The table lists 8 crystals of two elements. For each crystal it gives the volume per atom, elastic constant C33 and elastic constant C44. All values were calculated with LDA in SIESTA.

```json
[
  {"crystal": "Al3Co2", "structure": "P-3m1", "volume per atom (Å³)": 12.97, "C33 (GPa)": 324.1, "C44 (GPa)": 86.5},
  {"crystal": "HfS", "structure": "WC type", "volume per atom (Å³)": 16.28, "C33 (GPa)": 340.4, "C44 (GPa)": 168.9},
  {"crystal": "AlN", "structure": "wurtzite", "volume per atom (Å³)": 10.22, "C33 (GPa)": 378.2, "C44 (GPa)": 115.8},
  {"crystal": "WSe3", "structure": "P6/mmm", "volume per atom (Å³)": 31.76, "C33 (GPa)": 167.0, "C44 (GPa)": 14.8},
  {"crystal": "NiRu", "structure": "P4/mmm", "volume per atom (Å³)": 11.63, "C33 (GPa)": 402.4, "C44 (GPa)": 204.9},
  {"crystal": "Si7Ge", "structure": "I-42m", "volume per atom (Å³)": 20.27, "C33 (GPa)": 150.0, "C44 (GPa)": 73.1},
  {"crystal": "MgCl2", "structure": "CdI2 type", "volume per atom (Å³)": 20.96, "C33 (GPa)": 31.7, "C44 (GPa)": 7.6},
  {"crystal": "Au3Pd", "structure": "P-6m2", "volume per atom (Å³)": 16.06, "C33 (GPa)": 279.9, "C44 (GPa)": 24.4}
]
```

The elastic constant C33 mostly falls as the volume per atom grows. A few crystals may break this pattern. HfS and Al3Co2 go against this tendency. HfS has the larger volume per atom, 16.28 Å³ against 12.97 Å³. Yet its elastic constant C33 is higher, 340.4 GPa against 324.1 GPa. The volume per atom ranges from 10.22 Å³ to 31.76 Å³. The low end is AlN. The high end is WSe3.